**Table of crystals that contain sulfur with effective electron mass, basal-plane phonon-limited electron mobility at 300 K and elastic constant C44**

I computed effective electron mass, basal-plane phonon-limited electron mobility at 300 K and elastic constant C44 for 11 crystals that contain sulfur with PBEsol, using Quantum ESPRESSO. The results are in the table. For the mobility, the bands were fitted to HSE06 in VASP, and the electron–phonon couplings come from a GGA in Quantum ESPRESSO.

```json
[
  {"crystal": "Mg2TeS", "structure": "P-4m2", "electron mass (mₑ)": 0.25, "basal-plane phonon-limited electron mobility at 300 K (cm²/(V s))": 200.1, "C44 (GPa)": 19.3},
  {"crystal": "BeCdSeS", "structure": "R3m", "electron mass (mₑ)": 0.18, "basal-plane phonon-limited electron mobility at 300 K (cm²/(V s))": 350.9, "C44 (GPa)": 24.0},
  {"crystal": "BeHgS2", "structure": "R3m", "electron mass (mₑ)": 0.13, "basal-plane phonon-limited electron mobility at 300 K (cm²/(V s))": 238.7, "C44 (GPa)": 29.6},
  {"crystal": "MgCdSeS", "structure": "R3m", "electron mass (mₑ)": 0.15, "basal-plane phonon-limited electron mobility at 300 K (cm²/(V s))": 289.3, "C44 (GPa)": 13.9},
  {"crystal": "CdZnS2", "structure": "R3m", "electron mass (mₑ)": 0.14, "basal-plane phonon-limited electron mobility at 300 K (cm²/(V s))": 394.2, "C44 (GPa)": 20.4},
  {"crystal": "ZnCdSeS", "structure": "R3m", "electron mass (mₑ)": 0.10, "basal-plane phonon-limited electron mobility at 300 K (cm²/(V s))": 546.4, "C44 (GPa)": 18.7},
  {"crystal": "Cd2SeS", "structure": "P-4m2", "electron mass (mₑ)": 0.07, "basal-plane phonon-limited electron mobility at 300 K (cm²/(V s))": 544.0, "C44 (GPa)": 23.5},
  {"crystal": "PtS", "structure": "P4_2/mmc", "electron mass (mₑ)": 1.11, "basal-plane phonon-limited electron mobility at 300 K (cm²/(V s))": 262.4, "C44 (GPa)": 28.4},
  {"crystal": "MgS", "structure": "wurtzite", "electron mass (mₑ)": 0.26, "basal-plane phonon-limited electron mobility at 300 K (cm²/(V s))": 205.4, "C44 (GPa)": 17.7},
  {"crystal": "NaBiS2", "structure": "R-3m", "electron mass (mₑ)": 0.23, "basal-plane phonon-limited electron mobility at 300 K (cm²/(V s))": 98.8, "C44 (GPa)": 25.3},
  {"crystal": "Zn2TeS", "structure": "P-4m2", "electron mass (mₑ)": 0.12, "basal-plane phonon-limited electron mobility at 300 K (cm²/(V s))": 501.9, "C44 (GPa)": 36.1}
]
```

Zn2TeS has the highest elastic constant C44 in the table, 36.1 GPa. MgCdSeS has the lowest, 13.9 GPa. The effective electron mass and the elastic constant C44 show no clear connection here. The 3 crystals that contain magnesium have a mean elastic constant C44 of 17.0 GPa. The others average 25.8 GPa.